The net spin moments per atom shown here were calculated for 12 crystals of three elements with FLEUR at the PBE level. The calculations start from structures that had already been relaxed with PBEsol. Unlike the other values, the mean atomic mass comes directly from the formula.

| crystal | structure | net moment per atom (μB) | mean atomic mass (u) |
|---|---|---|---|
| Gd2SiGe | Amm2 | 3.631 | 103.80 |
| Mn2Fe5Ni | Amm2 | 1.664 | 55.97 |
| LaGdPd4 | F-43m | 1.166 | 120.31 |
| Co2AgIr | P4/mmm | 1.149 | 104.49 |
| Fe2NiSi | F-43m | 1.138 | 49.62 |
| FeNi2Au | Pmma | 1.081 | 92.55 |
| PrClO | P4/nmm | 0.667 | 64.12 |
| In2Co3Ni | Amm2 | 0.666 | 77.52 |
| CoNi2Ru | R-3m | 0.639 | 69.35 |
| CrPbO4 | Cmmm | 0.333 | 53.87 |
| Ti3CrC2 | P6_3/mmc | 0.328 | 36.60 |
| VNiSi | half-Heusler | 0.291 | 45.91 |

For most crystals, the larger the net spin moment per atom, the higher the mean atomic mass. The trend does not always hold. Mn2Fe5Ni has a larger net spin moment per atom than FeNi2Au (1.664 μB against 1.081 μB), yet its mean atomic mass is lower: 55.97 u compared with 92.55 u. Fe2NiSi and CoNi2Ru also run against the trend. The net spin moment per atom of Fe2NiSi is larger (1.138 μB against 0.639 μB), but the mean atomic mass of Fe2NiSi, 49.62 u, is lower than the 69.35 u found for CoNi2Ru. The net spin moment per atom hardly separates Co2AgIr (1.149 μB) from Fe2NiSi (1.138 μB), while the mean atomic mass does, with 104.49 u against 49.62 u.